## Density and mean nearest-neighbour distance calculated for crystals of space group Pmmm

We calculated the density and mean nearest-neighbour distance of 8 crystals of space group Pmmm with PBE, using SIESTA, and collect the results in the table below. The column for the mean atomic mass contains values derived from the chemical formulae, not from the calculations.

| crystal | mean atomic mass (u) | density (g/cm³) | mean nearest-neighbour distance (Å) |
|---|---|---|---|
| AgPt | 151.5 | 15.204 | 2.810 |
| BaLaAu10 | 187.2 | 13.986 | 2.871 |
| MnNi4Pd2Pt | 87.2 | 11.133 | 2.606 |
| Al6Cu5Ir | 56.0 | 6.900 | 2.587 |
| HfNb3O8 | 48.8 | 6.600 | 2.050 |
| CsNaCd8Sb6 | 111.6 | 5.820 | 3.062 |
| Al6Cu5Ag | 49.0 | 5.726 | 2.635 |
| Al7Co4Pt | 51.6 | 5.642 | 2.439 |

- In general, the mean nearest-neighbour distance increases with the mean atomic mass, so that a higher mean atomic mass mostly goes along with a larger mean nearest-neighbour distance.
- For Al6Cu5Ir and Al6Cu5Ag the trend is reversed: Al6Cu5Ir has the higher mean atomic mass of the two (56.0 u against 49.0 u), while its mean nearest-neighbour distance is smaller (2.587 Å against 2.635 Å).
- Values of the mean nearest-neighbour distance span the interval between 2.050 Å, found for HfNb3O8, and 3.062 Å, found for CsNaCd8Sb6.
- Although the mean atomic mass is almost identical for HfNb3O8 (48.8 u) and Al6Cu5Ag (49.0 u), the mean nearest-neighbour distance differs markedly, at 2.050 Å and 2.635 Å, respectively.